# Crystals of space group P3m1 compared by density and bulk modulus

Each row of the table is one of 11 crystals of space group P3m1, and the columns give the density and bulk modulus. These values were obtained by calculation with rVV10 in the unnamed code.

```
crystal,density (g/cm³),bulk modulus (GPa)
Sn4SeS7,4.479,35.97
PbCl2,5.038,20.93
InB5SbN5,5.294,88.18
CrMo3Se4S4,5.572,53.08
PbBr2,5.727,18.64
PbI2,5.967,17.34
WMoSe2S2,6.975,54.70
Hf2TeSe2S,7.101,34.22
W3MoSe2S6,7.173,57.21
W4Te5S3,8.761,48.53
Re4Te5S3,9.049,39.39
```

Scanning the bulk modulus column, you will find the largest value for InB5SbN5, at 88.18 GPa, and the smallest for PbI2, at 17.34 GPa. Plotting density against bulk modulus for these crystals would give no clear trend. Splitting the table helps here. Crystals that contain lead, 3 in all, average 18.97 GPa in bulk modulus, and the rest average 51.41 GPa. In PbCl2 20.93 GPa, PbBr2 18.64 GPa, PbI2 17.34 GPa, a single element is replaced by the next one down its group each time, and the bulk modulus goes down with each replacement.